**Calculated densities of crystals of two elements**

Using PBE+D3 in ABINIT, we calculated the densities of 7 crystals of two elements, and the results are collected in the table below. Mean atomic masses come straight from the formulae rather than from the calculations.

| crystal | structure | mean atomic mass (u) | density (g/cm³) |
|---|---|---|---|
| TiAu | WC type | 122.4 | 12.45 |
| TiB2 | P6/mmm | 23.2 | 4.59 |
| MoS2 | P-3m1 | 53.4 | 5.06 |
| AgAu | P4/mmm | 152.4 | 14.85 |
| LaN | P4/nmm | 76.5 | 7.11 |
| MgB2 | P6/mmm | 15.3 | 2.71 |
| TiSi | Cmmm | 38.0 | 4.49 |

Where the density is higher, the mean atomic mass is usually higher as well. The comparison of TiB2 with TiSi goes against the trend. With 4.59 g/cm³ to 4.49 g/cm³, TiB2 has the higher density, but with 23.2 u to 38.0 u, its mean atomic mass is the lower of the two.

A useful relation underlies all of this: density equals the mean atomic mass divided by the volume per atom. In practical units, u over Å³ times 1.6605 gives g/cm³. For density, AgAu sits at the upper end of the table with 14.85 g/cm³ and MgB2 at the lower end with 2.71 g/cm³.